The entries of the following table give the volume per atom, maximum zone-centre phonon frequency without LO shift, density and minimum optical phonon frequency of 8 crystals that contain zinc, as computed with r2SCAN+SOC in the unnamed code.

| crystal | structure | volume per atom (Å³) | max. phonon at Γ, no LO shift (cm⁻¹) | density (g/cm³) | min. optical phonon at Γ (cm⁻¹) |
|---|---|---|---|---|---|
| ZnSnP2 | P-4m2 | 22.57 | 336.5 | 4.52 | 84.9 |
| ZnAlC | half-Heusler | 12.14 | 260.0 | 4.76 | 178.1 |
| MgZn2 | cubic Laves | 16.05 | 277.0 | 5.35 | 85.2 |
| ZnSnSb2 | P-4m2 | 31.55 | 198.2 | 5.63 | 47.7 |
| ZrZn2 | cubic Laves | 16.49 | 267.8 | 7.45 | 107.8 |
| ZnHg2Te3 | C2 | 30.77 | 188.5 | 7.64 | 25.1 |
| NbZn2 | cubic Laves | 14.72 | 329.4 | 8.41 | 106.7 |
| TaZn2 | cubic Laves | 14.53 | 338.3 | 11.88 | 105.0 |

The two ends of the range in volume per atom are marked by ZnSnSb2, with 31.55 Å³, and by ZnAlC, with 12.14 Å³. The minimum optical phonon frequency and the volume per atom broadly move in opposite directions. Where the minimum optical phonon frequency is higher, the volume per atom is usually smaller. The trend does not hold for every pair. For ZrZn2 the minimum optical phonon frequency is 107.8 cm⁻¹, higher than the 105.0 cm⁻¹ of TaZn2, but the volume per atom of ZrZn2 is 16.49 Å³, which is larger than the 14.53 Å³ found for TaZn2.